The table below lists the formation energy, Young's modulus and longitudinal speed of sound of 15 crystals that contain selenium, all calculated with SevenNet-0 in SevenNet.

| crystal | structure | formation energy (eV/atom) | Young's modulus (GPa) | longitudinal speed of sound (km/s) |
|---|---|---|---|---|
| MgCu2SiSe2S2 | Fmm2 | −0.62 | 55 | 4.76 |
| Mg4CuSe5 | I4/mmm | −0.94 | 74 | 4.67 |
| Na3Y3Se2S4 | P-1 | −1.81 | 57 | 4.49 |
| MgZn3Se4 | Pm-3m | −0.61 | 81 | 4.43 |
| NaYSeS | Cm | −1.79 | 56 | 4.33 |
| MnCdSe2 | I4_1/amd | −0.43 | 78 | 4.32 |
| Ca4Te3Se | Pm-3m | −1.73 | 56 | 4.19 |
| MnCdSe2 | I-42d | −0.53 | 39 | 3.83 |
| Zn2InAgSe4 | I-42m | −0.56 | 38 | 3.55 |
| Zn5Te4Se | R3m | −0.53 | 44 | 3.53 |
| ZnCd2TeSeS | Pmm2 | −0.58 | 38 | 3.49 |
| Cd4TeSeS2 | Amm2 | −0.57 | 34 | 3.43 |
| CsTiSeO | Pmm2 | −1.66 | 25 | 3.40 |
| Ge3Se5O | P1 | −0.41 | 31 | 3.07 |
| Pb3Se2S | P-3m1 | −0.56 | 52 | 3.03 |

The highest Young's modulus we found belongs to MgZn3Se4, at 81 GPa. The lowest belongs to CsTiSeO, at 25 GPa. Crystals with a higher Young's modulus mostly also have a higher longitudinal speed of sound. This does not hold for MnCdSe2 (I4_1/amd) and MgCu2SiSe2S2, though: the Young's modulus of MnCdSe2 (I4_1/amd) is higher (78 GPa compared with 55 GPa), yet its longitudinal speed of sound is lower than that of MgCu2SiSe2S2 (4.32 km/s compared with 4.76 km/s). We split the table into the 3 crystals that contain magnesium and the others. The mean Young's modulus is 70 GPa for the first group and 46 GPa for the second.